Here I collect 13 crystals with the rock-salt structure and give their band gap and density, each calculated with LDA using VASP.

| crystal | band gap (eV) | density (g/cm³) |
|---|---|---|
| NaH | 3.54 | 1.54 |
| KCl | 5.11 | 2.20 |
| KF | 6.35 | 2.79 |
| KBr | 4.33 | 3.04 |
| NaF | 6.44 | 3.06 |
| KI | 3.87 | 3.47 |
| BP | 0.00 | 3.58 |
| MgSe | 1.70 | 4.40 |
| TiH | 0.00 | 4.71 |
| SnS | 1.01 | 5.42 |
| InP | 0.00 | 6.08 |
| ZrC | 0.00 | 6.83 |
| PtSb | 0.00 | 13.10 |

For KF 6.35 eV, KCl 5.11 eV, KBr 4.33 eV, KI 3.87 eV, where one element is replaced by the next heavier member of its group, the band gap goes down every time. As a tendency, the band gap falls as the density rises in this table. Compare NaF with NaH. Although NaF has the higher density, 3.06 g/cm³ against 1.54 g/cm³, its band gap of 6.44 eV is larger than that of NaH, 3.54 eV. If I take the 4 crystals that contain potassium, their band gaps average 4.92 eV. For the rest of the table the average is 1.41 eV.